Calculation of effective electron mass and minimum direct gap for crystals of two elements

The table lists the effective electron mass and minimum direct gap of 19 crystals of two elements, as calculated with revTPSS in VASP 6.6.1.

| crystal | structure | electron mass (mₑ) | minimum direct gap (eV) |
|---|---|---|---|
| Cu3P | ReO3 type | 0.274 | 0.4 |
| Sn3N4 | Fd-3m | 0.080 | 0.4 |
| Mg3As2 | P-3m1 | 0.314 | 1.1 |
| CuI | zinc blende | 0.163 | 1.4 |
| WO3 | P2_1/c | 0.473 | 1.5 |
| Bi2O3 | P-3m1 | 0.254 | 1.5 |
| As2O3 | P-3m1 | 0.283 | 1.6 |
| Ge3N4 | Fd-3m | 0.168 | 1.9 |
| Rb2Se | antifluorite | 0.336 | 2.4 |
| SrS | rock salt | 0.405 | 3.0 |
| SiC | R3m | 0.335 | 3.1 |
| TiO2 | Pnma | 3.556 | 3.3 |
| Si3N4 | Fd-3m | 0.377 | 3.4 |
| MgS | rock salt | 0.345 | 4.0 |
| ZrO2 | Pnma | 0.759 | 4.4 |
| RbBr | rock salt | 0.400 | 4.7 |
| AlN | NiAs type | 0.432 | 5.1 |
| SiO2 | rutile | 0.409 | 5.5 |
| SiO2 | Pnma | 0.475 | 5.9 |

Of all entries, TiO2 has the largest effective electron mass, at 3.556 mₑ, while Sn3N4 has the smallest, at 0.080 mₑ. A tendency is seen for the effective electron mass to rise with the minimum direct gap: a larger minimum direct gap mostly goes with a larger effective electron mass. This tendency is not followed by MgS and WO3. Although MgS has the larger minimum direct gap (4.0 eV, compared with 1.5 eV for WO3), its effective electron mass of 0.345 mₑ is smaller than the 0.473 mₑ of WO3. A steady fall of the effective electron mass is found down the group in the series Si3N4 0.377 mₑ, Ge3N4 0.168 mₑ, Sn3N4 0.080 mₑ.